Work function and net spin moment per atom of films with (010) faces

SIESTA calculations with LDA give the work function and net spin moment per atom listed here for 11 films with (010) faces. Atomic positions and cells were first relaxed with PBE.

```
crystal        crystal structure                     film  work function (eV)  net moment per atom (μB)
Fe3Co(010)                     –   8 Å, Co at the surface                 4.8                       2.4
Ti2Ta3W5(010)                  –  12 Å, Ti at the surface                 4.3                       0.0
Al6CoIr5(010)               Cmmm                   12.7 Å                 5.1                       0.0
NbMn(010)                      –  11 Å, Mn at the surface                 4.4                       0.4
Li2CrO3(010)                  Cc                   12.7 Å                 5.0                       0.3
Nb5V2Mn3(010)                  –   11 Å, V at the surface                 4.5                       0.1
TiTaO4(010)                 Cmmm                    6.8 Å                 4.5                       0.1
VBiN2F2(010)                Cmmm                   11.3 Å                 5.0                       0.1
Ni2AgAu(010)                C2/m                    6.9 Å                 4.8                       0.3
Fe2CoNi(010)                  Cm                    3.8 Å                 4.3                       2.0
MnZnPd4(010)              P2_1/m                    4.1 Å                 4.9                       0.8
```

Mean net spin moment per atom: 1.5 μB for the 3 crystals that contain cobalt, 0.3 μB for the rest. Between the net spin moment per atom and the work function of these crystals no clear connection appears.